# Results for crystals that contain arsenic: band gaps

For 7 crystals that contain arsenic, I calculated the band gaps with HSE06 as implemented in VASP. The results are collected in the following table. The structures used here are those obtained from an earlier relaxation with PBEsol. The mean atomic mass in the table is not a result of the calculations but follows directly from the chemical formula.

| crystal | mean atomic mass (u) | band gap (eV) |
|---|---|---|
| In5SbAs2P2 (R3m) | 91 | 0.000 |
| InAs (NiAs type) | 95 | 0.000 |
| Ca3Ag3AsP2 (P-6) | 65 | 0.219 |
| KTl2AsO4 (I-42m) | 73 | 1.363 |
| Al4GaInAs6 (P3m1) | 62 | 1.409 |
| Al4SbAs3 (Pmm2) | 57 | 1.541 |
| Al6GaInAs8 (P1) | 59 | 2.064 |

The 3 crystals that contain aluminium have a mean band gap of 1.671 eV, compared with 0.396 eV for the others. Crystals with a higher mean atomic mass tend to have a smaller band gap, although the trend is not without exceptions. For KTl2AsO4 and Ca3Ag3AsP2, the trend is reversed: KTl2AsO4 has the higher mean atomic mass of the two (73 u and 65 u), but the band gap of KTl2AsO4 (1.363 eV) is larger than that of Ca3Ag3AsP2 (0.219 eV).